Results for crystals that contain caesium: band gaps

The table below lists the band gaps of 10 crystals that contain caesium, which I calculated with HSE06+D3(BJ) in VASP. I should add that the structures themselves were relaxed earlier with r2SCAN, not with the method used for these values. One column differs from the others: the mean atomic mass is given by the formula, not by the calculations.

| crystal | band gap (eV) | mean atomic mass (u) |
|---|---|---|
| CsCdCl3 (cubic perovskite) | 3.14 | 70 |
| CsSnCl3 (cubic perovskite) | 1.37 | 72 |
| CsSrH3 (cubic perovskite) | 3.86 | 45 |
| CsPbI3 (cubic perovskite) | 2.01 | 144 |
| CsBaH3 (cubic perovskite) | 3.15 | 55 |
| CsCaH3 (cubic perovskite) | 4.32 | 35 |
| CsPbI3 (P4/mbm) | 2.13 | 144 |
| CsPbBr3 (cubic perovskite) | 2.40 | 116 |
| Cs3Bi (Fm-3m) | 0.79 | 152 |
| CsGeI3 (P4/mbm) | 0.97 | 117 |

I find the largest band gap for CsCaH3, at 4.32 eV, and the smallest for Cs3Bi, at 0.79 eV. On the whole, crystals with a larger band gap have a lower mean atomic mass, though the rule is not strict.

I would point to CsPbI3 (P4/mbm) and CsSnCl3 as a case that goes against this. Although CsPbI3 (P4/mbm) has the larger band gap (2.13 eV, compared with 1.37 eV), its mean atomic mass (144 u) is higher than that of CsSnCl3 (72 u). The 3 crystals that contain hydrogen have a mean band gap of 3.78 eV, the others one of 1.83 eV.